For 6 films that contain beryllium, the table lists the electron affinity, ionisation energy and band gap as computed with LAK. I ran all calculations in VASP 6.6.1. The geometries come from an earlier relaxation with PBEsol, not from the method used for the properties.

```
crystal            crystal structure                     film  electron affinity (eV)  ionisation energy (eV)  band gap (eV)
NaBeAs(11-20)               P6_3/mmc                    3.8 Å                   2.405                     4.4            2.0
Be3Si3SbP5(11-20)                  –  11 Å, Sb at the surface                   4.543                     5.1            0.6
LiBeBO3(010)                     P-1                   11.9 Å                   1.254                     6.5            5.2
BeSiP2(11-20)                      –   11 Å, P at the surface                   5.047                     5.6            0.6
Be4CdSe5(100)                  I-4m2                    7.4 Å                   3.129                     5.4            2.3
BeTe(110)                zinc blende                    9.9 Å                   3.300                     5.4            2.1
```

I observe a tendency for the electron affinity to decrease as the band gap increases, with some exceptions. Compare Be4CdSe5(100) and NaBeAs(11-20). The band gap of Be4CdSe5(100) is larger (2.3 eV against 2.0 eV), but its electron affinity is larger (3.129 eV against 2.405 eV), contrary to the tendency.